Calculated distance to the site's neighbours and change in volume per atom for point defects in crystals that contain ruthenium

The following table gives distance to the site's neighbours and change in volume per atom for 7 point defects in crystals that contain ruthenium, as calculated by SevenNet 0.13.0 at the SevenNet-l3i5 level.

```
crystal    crystal structure                                             defect  mean distance to neighbours (Å)  change in volume (%)
ThRu2B2                 Fddd                                           12.5% Fe                             2.02                 −1.75
Co3Ru               P6_3/mmc                         Fe-doped, cell of 24 atoms                             2.55                 −0.29
PtRu3O8                 Cmmm                                            6.25% N                             1.96                  0.02
Pt3Ru5                  Pmm2                                           8.33% Au                             2.77                  0.43
Ti3CoRuMo               P4mm  16.7% Ta, +0.5% biaxial strain in the (001) plane                             2.73                  1.21
Ru                       hcp                                           4.17% Au                             2.77                  1.35
Ru6WMo                 P-6m2                                           8.33% Ag                             2.77                  1.42
```

Distance to the site's neighbours and change in volume per atom tend to rise together across the table. ThRu2B2 with 12.5% Fe departs from the tendency relative to PtRu3O8 with 6.25% N: distance to the site's neighbours 2.02 Å against 1.96 Å, change in volume per atom −1.75 % against 0.02 %. Its change in volume per atom is thus smaller although its distance to the site's neighbours is larger.